Crystals of four elements: elastic constant C33 and volume per atom

We calculated the elastic constant C33 and volume per atom of 10 crystals of four elements with PET-MAD-S 1.6. The calculations used UPET. The table gives the results.

```
crystal     structure  C33 (GPa)  volume per atom (Å³)
Cd2HgSeS2       I-4m2       62.0                 26.77
Ba2Cu2AsP       P-6m2       91.8                 24.23
Zn2HgTe2S        P3m1       96.6                 27.69
LuCuHgAs2        P3m1       98.1                 21.86
AlGaSbAs          R3m      121.4                 25.84
Be2InCuS4       I-42m      126.5                 17.54
SrTiZn6Ge3        P-6      128.7                 17.40
InCuAgAu         P3m1      150.2                 17.52
MgCdPb2O6          R3      166.9                 13.09
HfNb2VN4        P-6m2      594.4                 10.36
```

The elastic constant C33 largely runs against the volume per atom. Crystals with a larger volume per atom mostly show a lower elastic constant C33. An exception is Zn2HgTe2S. Its volume per atom of 27.69 Å³ is larger than the 26.77 Å³ of Cd2HgSeS2. Its elastic constant C33 of 96.6 GPa is higher than the 62.0 GPa of Cd2HgSeS2.